# Crystals of space group P4/mmm that contain oxygen: band gaps

Below are 13 crystals of space group P4/mmm that contain oxygen with their band gaps, calculated with LAK using VASP. Relaxation of the structures was done separately, with r2SCAN. Mean atomic masses were taken from the formulas rather than calculated.

```
crystal     band gap (eV)  mean atomic mass (u)
NaLaTi2O6            2.62                  35.4
NaLaZr2O6            3.86                  44.0
SrCuO2               0.00                  45.8
Sr3HfMn2O9           0.00                  46.3
Sr2HfTiO6            3.08                  49.8
BaSrZr2O6            3.95                  50.3
Sr3Zr2HfO9           4.12                  51.2
W3MoO12              0.62                  52.5
LaNbSn2O6            0.19                  56.5
NaLaHf2O6            4.42                  61.5
LaNbPb2O6            0.00                  74.2
ZrHf2Pb3O9           3.09                  80.9
Hf2SnPb3O9           3.18                  82.8
```

Going down the group, the band gap rises at each step: NaLaTi2O6 2.62 eV, NaLaZr2O6 3.86 eV, NaLaHf2O6 4.42 eV. In this set, the mean atomic mass and the band gap seem to vary independently of each other. Averaged over the 4 crystals that contain zirconium, the band gap is 3.75 eV. For the others it is 1.57 eV.